For 14 aluminium-doped crystals that contain silicon, the distance to the site's neighbours, change in volume per atom and density of states near the Fermi level were calculated with PBEsol using the unnamed code, and the results are collected below.

| crystal | crystal structure | defect | mean distance to neighbours (Å) | change in volume (%) | DOS within 0.4 eV of the Fermi level (states/eV per atom) |
|---|---|---|---|---|---|
| PdSi | Pnma | Al-doped, cell of 32 atoms | 2.60 | 0.3 | 0.259 |
| Ti2Si3Ge | C222 | Al-doped, cell of 24 atoms | 2.85 | 1.1 | 0.399 |
| Ti5Si3 | P6_3/mcm | Al-doped, cell of 48 atoms | 2.73 | 0.6 | 0.699 |
| CoCuSi2 | Pmc2_1 | Al-doped, cell of 32 atoms | 2.50 | 2.5 | 0.369 |
| ZnSiSb2 | R3m | Al-doped, cell of 52 atoms | 2.70 | 0.2 | 0.217 |
| CoSi2 | fluorite | Al-doped, cell of 24 atoms | 2.36 | 1.0 | 0.392 |
| Co3Ni2Si10 | C2/m | Al-doped, cell of 45 atoms | 2.37 | 0.5 | 0.227 |
| Zr5Si3 | P6_3/mcm | Al-doped, cell of 48 atoms | 2.93 | 0.5 | 0.527 |
| CoNi2Si6 | Immm | Al-doped, cell of 36 atoms | 2.38 | 0.4 | 0.173 |
| Ni2Si3 | P6_3/mmc | Al-doped, cell of 30 atoms | 2.50 | 2.4 | 0.278 |
| Nb3Si | Pm-3n | Al-doped, cell of 32 atoms | 2.87 | 0.6 | 1.084 |
| Si3C | Pm | Al-doped, cell of 24 atoms | 2.07 | 1.3 | 0.129 |
| Y5Si3 | P6_3/mcm | Al-doped, cell of 32 atoms | 3.20 | 0.9 | 0.721 |
| ThRhSi3 | I4mm | Al-doped, cell of 25 atoms | 2.51 | 0.7 | 0.384 |

- Looking at the density of states near the Fermi level, Al-doped Si3C is at the low end of the table with 0.129 states/eV per atom and Al-doped Nb3Si at the high end with 1.084 states/eV per atom.
- As a rule, the density of states near the Fermi level and the distance to the site's neighbours go up together here, though not in every case.
- Al-doped CoSi2 and Al-doped ZnSiSb2 go against this: Al-doped CoSi2 has a density of states near the Fermi level of 0.392 states/eV per atom and Al-doped ZnSiSb2 one of 0.217 states/eV per atom, but the distance to the site's neighbours is 2.36 Å for Al-doped CoSi2 and 2.70 Å for Al-doped ZnSiSb2, so that of Al-doped CoSi2 is smaller.
- On average, the density of states near the Fermi level comes to 0.226 states/eV per atom for the 3 crystals that contain nickel and to 0.471 states/eV per atom for the remaining ones.